Mean nearest-neighbour distance, maximum atomic spin moment and band gap in crystals that contain oxygen, calculated values

Values of mean nearest-neighbour distance, maximum atomic spin moment and band gap for 10 crystals that contain oxygen. They were calculated in the unnamed plane-wave code with r2SCAN.

| crystal | structure | mean nearest-neighbour distance (Å) | max. spin moment of an atom (μB) | band gap (eV) |
|---|---|---|---|---|
| MnWO4 | P2/c | 1.884 | 4.286 | 1.43 |
| VSnO4 | Pmn2_1 | 1.926 | 0.894 | 0.00 |
| Ti5VO10 | Amm2 | 1.926 | 1.768 | 0.00 |
| VSnO4 | Cmmm | 1.943 | 0.884 | 0.60 |
| NiAgO2 | R-3m | 1.982 | 1.001 | 0.00 |
| HfVSn2O8 | Immm | 1.993 | 0.889 | 0.71 |
| La2AlFeO6 | Fm-3m | 2.056 | 3.903 | 1.47 |
| Ba2TaFeO6 | Fm-3m | 2.179 | 4.092 | 1.19 |
| CrWAsO | P4/nmm | 2.266 | 2.828 | 0.00 |
| Gd4BiSbO4 | Pmmn | 2.514 | 6.911 | 0.00 |

No clear trend connects maximum atomic spin moment with band gap for these crystals. VSnO4 (Pmn2_1) and VSnO4 (Cmmm) have nearly the same maximum atomic spin moment, 0.894 μB and 0.884 μB. Their band gap differs clearly: 0.00 eV for VSnO4 (Pmn2_1), 0.60 eV for VSnO4 (Cmmm).